## Calculated volume per atom and band gap for crystals of space group C2 that contain phosphorus

For this comparison I took 11 crystals of space group C2 that contain phosphorus and calculated their volume per atom and band gap with r2SCAN, using VASP. The mean atomic mass is not a result of the calculations. I read it off the formula.

| crystal | volume per atom (Å³) | band gap (eV) | mean atomic mass (u) |
|---|---|---|---|
| AlIn3Sb2P2 | 28.73 | 0.37 | 84.61 |
| In4SbAsP2 | 28.61 | 0.22 | 89.74 |
| In3As2P | 27.54 | 0.38 | 87.55 |
| Zn2Sn2SbAs2P | 26.00 | 0.31 | 83.84 |
| Zn2Pb2As3P | 25.92 | 0.00 | 100.11 |
| Zn2Sn2As3P | 24.58 | 0.53 | 77.99 |
| AlGa2In2P5 | 22.40 | 1.75 | 55.09 |
| Zn2Ge2As3P | 21.84 | 0.89 | 66.47 |
| Zn2Si2As3P | 20.77 | 1.43 | 55.33 |
| TaNb3As2P2 | 16.70 | 0.00 | 83.93 |
| TaNb3P4 | 15.88 | 0.00 | 72.95 |

The mean atomic mass and the band gap largely move against each other: the higher the one, the smaller the other, as a rule. In3As2P and TaNb3P4 break the pattern. With 87.55 u, In3As2P has the higher mean atomic mass (against 72.95 u for TaNb3P4), while its band gap of 0.38 eV is larger than the 0.00 eV of TaNb3P4. Here only one element changes, going down a group, and the band gap drops at each step: Zn2Si2As3P 1.43 eV, Zn2Ge2As3P 0.89 eV, Zn2Sn2As3P 0.53 eV, Zn2Pb2As3P 0.00 eV.